Crystals with the rock-salt structure: shear modulus, longitudinal speed of sound, transverse speed of sound and lattice parameter a

This table covers 8 crystals with the rock-salt structure. It shows shear modulus, longitudinal speed of sound, transverse speed of sound and lattice parameter a. Each value is an rVV10 result from VASP 6.6.1.

| crystal | shear modulus (GPa) | longitudinal speed of sound (km/s) | transverse speed of sound (km/s) | a (Å) |
|---|---|---|---|---|
| ZrC | 158 | 8.14 | 4.95 | 4.742 |
| TiC | 174 | 9.99 | 6.02 | 4.359 |
| ThN | 87 | 5.02 | 2.75 | 5.225 |
| HfC | 178 | 6.17 | 3.79 | 4.679 |
| VC | 202 | 9.95 | 5.95 | 4.186 |
| TaC | 205 | 6.47 | 3.83 | 4.511 |
| GeSe | 42 | 4.58 | 2.79 | 5.744 |
| LaN | 68 | 5.66 | 3.20 | 5.342 |

At the top of the range is TaC, with the highest shear modulus: 205 GPa. At the bottom is GeSe, with 42 GPa. Look at shear modulus and lattice parameter a side by side. A higher shear modulus usually comes with a smaller lattice parameter a. One exception is HfC compared with TiC. The shear modulus of HfC is higher (178 GPa against 174 GPa). Its lattice parameter a, 4.679 Å, is still larger than the 4.359 Å of TiC.